# Results for crystals of space group P-4m2 that contain oxygen: minimum optical phonon frequencies

For 12 crystals of space group P-4m2 that contain oxygen, minimum optical phonon frequencies were calculated with PBEsol in the unnamed plane-wave code and are tabulated below. The column of mean atomic mass needs no calculation, since the formula fixes it.

| crystal | min. optical phonon at Γ (cm⁻¹) | mean atomic mass (u) |
|---|---|---|
| MgZn3O4 | 101.08 | 36 |
| Gd2O3 | 99.70 | 72 |
| HfSnO4 | 28.27 | 60 |
| In2O3 | −75.18 | 56 |
| Bi2SCl2O | −82.66 | 89 |
| Bi2TeCl2O | −103.83 | 105 |
| ScTaO4 | −128.71 | 48 |
| Hf3GeO8 | −144.48 | 61 |
| LuTaO4 | −154.53 | 70 |
| LuNbO4 | −175.25 | 55 |
| NbBiO4 | −200.79 | 61 |
| LaTaO4 | −207.31 | 64 |

Across these crystals, the mean atomic mass says little about the minimum optical phonon frequency. The highest minimum optical phonon frequency belongs to MgZn3O4 (101.08 cm⁻¹), the lowest to LaTaO4 (−207.31 cm⁻¹). Frequencies listed as negative are imaginary. Their presence means the structure is not stable in this form.